Table of maximum gap near the Fermi level, maximum atomic spin moment, distance to the site's neighbours and change in volume per atom for point defects in crystals that contain gallium

The table below gives the maximum gap near the Fermi level, maximum atomic spin moment, distance to the site's neighbours and change in volume per atom of 6 point defects in crystals that contain gallium, as calculated with PBEsol in VASP 6.6.1.

| crystal | crystal structure | defect | max. gap near the Fermi level (eV) | max. spin moment of an atom (μB) | mean distance to neighbours (Å) | change in volume (%) |
|---|---|---|---|---|---|---|
| MgGaInO4 | R3m | 25% N | 0.62 | 0.61 | 2.207 | 2.8 |
| GaN | zinc blende | Fe-doped, cell of 32 atoms | 0.87 | 3.70 | 1.955 | 0.1 |
| ScZnGaO4 | R3m | N-doped, cell of 28 atoms | 1.90 | 0.44 | 2.115 | 0.5 |
| AlGaO3 | Cm | 5.56% N | 2.11 | 0.55 | 1.909 | 0.8 |
| Al3GaO6 | R3 | Er-doped, cell of 40 atoms | 2.33 | 2.88 | 2.190 | 3.3 |
| GaAl3N4 | P-43m | 6.25% C | 2.53 | 0.25 | 1.957 | 1.1 |

A tendency can be seen for the change in volume per atom to be larger where the distance to the site's neighbours is larger. This does not hold for MgGaInO4 with 25% N and Er-doped Al3GaO6. The distance to the site's neighbours of MgGaInO4 with 25% N is larger (2.207 Å against 2.190 Å), but its change in volume per atom is smaller, at 2.8 % against 3.3 %. The largest distance to the site's neighbours in the table is found for MgGaInO4 with 25% N (2.207 Å), and the smallest for AlGaO3 with 5.56% N (1.909 Å).